## Films that contain magnesium: ionisation energy, minimum direct gap and electron affinity

The table lists the ionisation energy, minimum direct gap and electron affinity of 8 films that contain magnesium, which we calculate with LDA in GPAW. The crystal structures stem from an earlier r2SCAN relaxation.

| crystal | crystal structure | film | ionisation energy (eV) | minimum direct gap (eV) | electron affinity (eV) |
|---|---|---|---|---|---|
| MgScGa(110) | half-Heusler | 9.0 Å | 4.042 | 0.17 | 3.89 |
| MgGeO2(001) | Pnma | 10.1 Å | 5.661 | 1.96 | 3.92 |
| MgZnTe2(11-20) | R3m | 8.8 Å | 5.724 | 1.99 | 3.74 |
| MgC2(001) | I4/mmm | 11.2 Å | 7.008 | 2.38 | 4.84 |
| MgBeSe2(11-20) | P3m1 | 11.6 Å | 5.954 | 2.78 | 3.17 |
| MgS(001) | rock salt | 7.8 Å | 5.934 | 3.03 | 3.40 |
| MgO(11-20) | wurtzite | 13.2 Å | 6.002 | 3.09 | 2.91 |
| MgHf2O5(001) | Cmcm | 15.5 Å | 5.755 | 3.85 | 2.13 |

Crystals with a larger electron affinity mostly have a smaller minimum direct gap. An exception is MgC2(001), whose electron affinity of 4.84 eV is larger than that of MgScGa(110) (3.89 eV), while its minimum direct gap, 2.38 eV, is larger than that of MgScGa(110), 0.17 eV. The minimum direct gap reaches its maximum for MgHf2O5(001) (3.85 eV) and its minimum for MgScGa(110) (0.17 eV).